What follows are calculated maximum gap near the Fermi level, distance to the site's neighbours and change in volume per atom for 10 point defects in crystals that contain zinc. I did the calculations in VASP at the PBEsol level.

| crystal | crystal structure | defect | max. gap near the Fermi level (eV) | mean distance to neighbours (Å) | change in volume (%) |
|---|---|---|---|---|---|
| ZnCdTe2 | P3m1 | 25% In | 0.460 | 2.8960 | 1.95 |
| ZnCd4Se5 | I-4m2 | 4% P | 0.519 | 2.4737 | -0.56 |
| ZnSiAs2 | I-42d | Ge-doped, cell of 32 atoms | 0.882 | 2.4350 | 0.59 |
| ZnSe | wurtzite | S-doped, cell of 36 atoms | 1.304 | 2.3470 | -0.84 |
| Zn4SeS3 | P3m1 | 8.33% As | 1.339 | 2.3787 | 0.75 |
| ZnSnO3 | R-3 | Cd-doped, cell of 40 atoms | 1.344 | 2.2853 | 1.76 |
| Zn3SeS2 | R3m | 8.33% Cl | 1.383 | 2.5394 | 2.13 |
| Mg4ZnO5 | C2/m | As-doped, cell of 30 atoms | 1.597 | 2.3921 | 8.47 |
| ZnSiO3 | R3m | In-doped, cell of 35 atoms | 1.875 | 2.1731 | 2.67 |
| Mg3ZnO4 | Pmm2 | Al-doped, +0.75% biaxial strain in the (010) plane, cell of 32 atoms | 1.967 | 1.8924 | 0.03 |

Of all the crystals here, ZnCdTe2 with 25% In has the largest distance to the site's neighbours, 2.8960 Å, and Al-doped Mg3ZnO4 the smallest distance to the site's neighbours, 1.8924 Å. I see a general trend: a larger maximum gap near the Fermi level usually comes with a smaller distance to the site's neighbours. I'd point out Zn3SeS2 with 8.33% Cl and S-doped ZnSe as a counterexample. Zn3SeS2 with 8.33% Cl has a maximum gap near the Fermi level of 1.383 eV and S-doped ZnSe one of 1.304 eV, while their distances to the site's neighbours are 2.5394 Å and 2.3470 Å, so the distance to the site's neighbours of Zn3SeS2 with 8.33% Cl is larger. For the 4 crystals that contain oxygen I get a mean distance to the site's neighbours of 2.1857 Å, against 2.5116 Å for all the others.